### Calculated volume per atom, density and minimum direct gap for crystals that contain sodium

Below, the table shows the volume per atom, density and minimum direct gap of 10 crystals that contain sodium, as we calculate them with WC in Quantum ESPRESSO. The column for mean atomic mass needs no calculation, since the formula alone determines it.

```
crystal             volume per atom (Å³)  density (g/cm³)  mean atomic mass (u)  minimum direct gap (eV)
NaLiCl2 (P4/mmm)                  19.778              2.1                 25.21                    5.373
NaSbF6 (Fm-3m)                    18.938              2.8                 32.34                    4.974
NaCNO (R3m)                       14.558              1.9                 16.25                    4.637
NaN3 (R-3m)                       14.924              1.8                 16.25                    4.449
NaLaHf2O6 (P4/mmm)                13.586              7.5                 61.49                    3.770
NaLiO (P4/nmm)                    10.320              2.5                 15.31                    3.220
Na2Mg3Te4 (P-43m)                 33.761              3.4                 69.92                    2.046
Na2S (P6_3/mmc)                   20.267              2.1                 26.01                    1.666
Na2Cd3Te4 (P-43m)                 33.731              4.9                 99.29                    0.881
NaSbS2 (C2/m)                     22.489              3.9                 52.22                    0.245
```

As a rule, the table shows a higher mean atomic mass for crystals whose volume per atom is larger. Compared with NaLaHf2O6, NaLiCl2 goes against the trend. It has a larger volume per atom, 19.778 Å³ instead of 13.586 Å³, and still its mean atomic mass of 25.21 u is lower than the 61.49 u of NaLaHf2O6. Of all the crystals here, Na2Mg3Te4 shows the largest volume per atom, at 33.761 Å³, while NaLiO shows the smallest volume per atom, at 10.320 Å³.